Using the unnamed code with PBEsol, the mean nearest-neighbour distance, surface energy and work function were calculated for 15 films with (100) faces. The table below shows what came out.

| crystal | crystal structure | film | mean nearest-neighbour distance (Å) | surface energy (J/m²) | work function (eV) |
|---|---|---|---|---|---|
| AgPd3(100) | I4/mmm | 3.9 Å | 2.68 | 1.69 | 5.059 |
| TiTaSi4(100) | Amm2 | 3.5 Å | 2.47 | 2.25 | 4.712 |
| TiNiGe2(100) | Pmn2_1 | 7.7 Å | 2.45 | 1.31 | 4.364 |
| MgZnO2(100) | Cmmm | 11.6 Å | 1.91 | 2.96 | 5.977 |
| TiSi2(100) | Cmcm | 3.5 Å | 2.43 | 2.36 | 4.434 |
| InPb4Te5(100) | I4/mmm | 6.8 Å | 3.02 | 0.45 | 4.636 |
| Co3Pd2PtO6(100) | C2/m | 4.9 Å | 1.89 | 1.84 | 4.907 |
| AlSb(100) | Cmcm | 10.9 Å | 2.74 | 0.52 | 4.500 |
| Pt2SiGe(100) | Pmn2_1 | 3.6 Å | 2.44 | 1.13 | 4.870 |
| LuC2(100) | I4/mmm | 7.0 Å | 1.66 | 1.47 | 3.612 |
| TlCu2Se2(100) | I4/mmm | 7.6 Å | 2.52 | 0.45 | 5.032 |
| LaCo2Ge2(100) | I4/mmm | 4.0 Å | 2.39 | 1.55 | 3.987 |
| AlAg8(100) | I4/mmm | 8.5 Å | 2.78 | 1.20 | 4.398 |
| La3Pb7(100) | Cmmm | 4.8 Å | 3.26 | 0.82 | 3.491 |
| TiNiSi(100) | Pnma | 12.2 Å | 2.36 | 2.96 | 4.766 |

On average, the surface energy is 2.22 J/m² for the 4 crystals that contain titanium and 1.28 J/m² for all the others. Comparing any two crystals in the table, the one with the higher surface energy will usually have the smaller mean nearest-neighbour distance. This is a general pattern rather than a rule without exceptions. TiSi2(100) does not follow this pattern. Its surface energy of 2.36 J/m² is higher than the 1.47 J/m² of LuC2(100), yet its mean nearest-neighbour distance, 2.43 Å, is larger than that of LuC2(100) (1.66 Å).